**Calculated Fermi velocity, degree of spin polarisation near the Fermi level and net spin moment per atom of crystals that contain nickel**

Listed below are 13 crystals that contain nickel together with their Fermi velocity, degree of spin polarisation near the Fermi level and net spin moment per atom. All values were calculated with LDA using SIESTA.

```
crystal  structure  mean Fermi velocity (×10⁵ m/s)  degree of spin polarisation (%)  net moment per atom (μB)
MnNi2Sb    Heusler                             4.6                              7.7                     0.945
NiRh2        P-3m1                             3.4                              8.2                     0.113
Ni2CuAg      F-43m                             1.6                             26.4                     0.061
MnNi2Sn    Heusler                             4.2                             29.0                     0.946
FeCoNi        Imm2                             2.2                             29.8                     1.451
FeNiPt        P3m1                             4.0                             54.7                     1.225
CoNiCu2       P3m1                             3.2                             58.1                     0.486
FeNi2Pd        R3m                             2.6                             62.6                     1.031
CoNiPt2       P3m1                             3.2                             64.4                     0.784
CoNi2Pt       P2/m                             2.6                             64.6                     0.779
CoNi2Cu       P2/m                             2.4                             67.3                     0.621
CoNiPd2       Pmmm                             2.9                             68.6                     0.782
FeNiPd2       P2/m                             3.0                             69.8                     1.072
```

Between Fermi velocity and net spin moment per atom, no clear connection can be made out for these crystals. Among the listed crystals, 4 contain iron. Their mean net spin moment per atom is 1.195 μB, against 0.613 μB for the others. The net spin moment per atom of FeCoNi, 1.451 μB, is the largest value in the table. At the other end, 0.061 μB is obtained for Ni2CuAg.